Table of electron affinity and band gap for films that contain sulfur

Listed here are 16 films that contain sulfur, each with its electron affinity and band gap as calculated in VASP at the PBEsol level. The crystal structures used here had been relaxed beforehand with PBE.

```
crystal           crystal structure    film  electron affinity (eV)  band gap (eV)
TiS2(110)                    Pca2_1  12.7 Å                   4.992          0.520
Pb6SeS5(10-10)                P-3m1  11.1 Å                   4.118          0.808
Ba2ScTaS6(11-20)                R-3  14.1 Å                   4.970          0.934
TiCu4S4(001)                  I-42m  21.4 Å                   4.659          0.940
CdHgTeS(11-20)                  R3m   8.9 Å                   4.509          0.947
AlCuS2(110)                   I-42d   5.7 Å                   4.630          1.109
AlInS3(11-20)                   R3c   6.4 Å                   4.981          1.169
AlGaS3(001)                    C2/m  20.6 Å                   5.206          1.312
MgSnPb4S6(110)                 P2/m   7.2 Å                   3.744          1.360
CdHgSeS(11-20)                 P3m1   6.5 Å                   4.400          1.436
Sn2Pb3S5(010)                  C2/m   4.2 Å                   3.287          1.559
Zn2CdSe2S(010)                   Cm   8.1 Å                   4.132          1.702
ZnBe3TeSe2S(010)                 Cm   3.8 Å                   3.829          1.737
GaInS3(010)                      Cm   7.7 Å                   4.440          1.881
Na2S(010)                      Pnma   8.6 Å                   2.109          1.882
KYS2(11-20)                    R-3m  10.1 Å                   2.495          1.985
```

The largest band gap in the table belongs to KYS2(11-20) (1.985 eV), and the smallest to TiS2(110) (0.520 eV). The band gap and the electron affinity broadly move in opposite directions here, with a larger band gap typically paired with a smaller electron affinity. The tendency does not hold for AlGaS3(001) and Pb6SeS5(10-10). Although the band gap of AlGaS3(001) is larger (1.312 eV against 0.808 eV), its electron affinity is larger than that of Pb6SeS5(10-10) (5.206 eV against 4.118 eV). GaInS3(010) and Na2S(010) have nearly the same band gap, 1.881 eV and 1.882 eV, yet their electron affinity differs clearly, at 4.440 eV and 2.109 eV.